## Calculated maximum zone-centre phonon frequency without LO shift and Poisson's ratio for crystals of space group F-43m

Below are 11 crystals of space group F-43m. Their maximum zone-centre phonon frequency without LO shift and Poisson's ratio come from calculations with PBEsol, run in VASP.

<table>
<tr><th>crystal</th><th>max. phonon at Γ, no LO shift (cm⁻¹)</th><th>Poisson's ratio</th></tr>
<tr><td>NbAlCuPt</td><td>258</td><td>0.4185</td></tr>
<tr><td>HfAl2Ru</td><td>339</td><td>0.3971</td></tr>
<tr><td>AlNiCu2</td><td>315</td><td>0.3848</td></tr>
<tr><td>MgAgPdSn</td><td>223</td><td>0.3809</td></tr>
<tr><td>AlAgPtRu</td><td>257</td><td>0.3750</td></tr>
<tr><td>InCu4Pd</td><td>344</td><td>0.3597</td></tr>
<tr><td>ZnIn4CdO8</td><td>615</td><td>0.3434</td></tr>
<tr><td>Mg4TiSiO8</td><td>803</td><td>0.2666</td></tr>
<tr><td>SiPb6O8</td><td>819</td><td>0.2520</td></tr>
<tr><td>BaSrTiSnO6</td><td>779</td><td>0.2486</td></tr>
<tr><td>BaSrHfTiO6</td><td>815</td><td>0.2465</td></tr>
</table>

For the Poisson's ratio, the two ends of the range are NbAlCuPt and BaSrHfTiO6. NbAlCuPt sits at the top with 0.4185, and BaSrHfTiO6 sits at the bottom with 0.2465. The Poisson's ratio and the maximum zone-centre phonon frequency without LO shift tend to move in opposite directions. A crystal with a higher Poisson's ratio usually has a lower maximum zone-centre phonon frequency without LO shift. Not every pair fits. Compare HfAl2Ru (Poisson's ratio 0.3971, maximum zone-centre phonon frequency without LO shift 339 cm⁻¹) with AlAgPtRu (Poisson's ratio 0.3750, maximum zone-centre phonon frequency without LO shift 257 cm⁻¹). The Poisson's ratio is higher for HfAl2Ru, and yet the maximum zone-centre phonon frequency without LO shift is higher.